Using MACE 0.3.16 at the MACE-MPA-0 level, we have calculated the mean nearest-neighbour distance and surface energy of 13 films that contain copper, and the table below sets them side by side.

```
crystal         crystal structure    film  mean nearest-neighbour distance (Å)  surface energy (J/m²)
CuSn(10-10)             NiAs type   7.1 Å                                 2.59                   0.62
NiCu2(110)                   C2/m   4.9 Å                                 2.44                   1.72
CuRh2(101)                 I4/mcm   7.3 Å                                 2.54                   1.17
CoNi2Cu3(110)                Pmmm   8.2 Å                                 2.47                   1.65
Al3Ni2Cu2(001)               C2/m  11.7 Å                                 2.43                   1.76
CoCu2(110)               fluorite   5.9 Å                                 2.40                   1.00
SrCu2Sb2(100)              P4/nmm   6.8 Å                                 2.77                   0.55
Cu5Pt(100)                   C2/m   5.2 Å                                 2.53                   1.42
CaCu2S2(11-20)              P-3m1  15.4 Å                                 2.44                   0.53
AlCu(10-10)                  R-3m   6.4 Å                                 2.52                   1.00
Cu2GeSe3(010)                  Cc  11.7 Å                                 2.40                   0.37
CuAg2Sn(100)               Pmn2_1   4.6 Å                                 2.77                   0.58
TiCuRuW(110)                 P4mm   4.4 Å                                 2.51                   1.73
```

In this table, the mean nearest-neighbour distance and the surface energy show no clear relation to each other. The crystals Al3Ni2Cu2(001) and CaCu2S2(11-20) have nearly the same mean nearest-neighbour distance, 2.43 Å and 2.44 Å, yet their surface energy differs clearly, at 1.76 J/m² for Al3Ni2Cu2(001) and 0.53 J/m² for CaCu2S2(11-20).